### The shear modulus, lattice parameter a and Poisson's ratio of crystals of space group P422

The entries of the following table give the shear modulus, lattice parameter a and Poisson's ratio of 7 crystals of space group P422, as computed with SevenNet-0 in SevenNet.

| crystal | shear modulus (GPa) | a (Å) | Poisson's ratio |
|---|---|---|---|
| In8Cu2AgAu | 3.36 | 6.8831 | 0.4684 |
| TiAl8CoCu2 | 12.31 | 6.0954 | 0.4401 |
| Th8CdCu3 | 14.67 | 7.5252 | 0.4092 |
| In8Ni3Ag | 9.16 | 6.5645 | 0.4153 |
| In8NiAg3 | 2.66 | 6.7637 | 0.4746 |
| Th8Cd3Cu | 11.65 | 7.7923 | 0.4235 |
| Nb8Ni2SiSn | 35.55 | 6.2244 | 0.4141 |

Of the crystals listed, Th8Cd3Cu has the largest lattice parameter a (7.7923 Å), while the smallest lattice parameter a belongs to TiAl8CoCu2 (6.0954 Å). Here the shear modulus varies without any evident dependence on the lattice parameter a. For the 3 crystals that contain nickel, the lattice parameter a averages 6.5175 Å. The remaining entries average 7.0740 Å.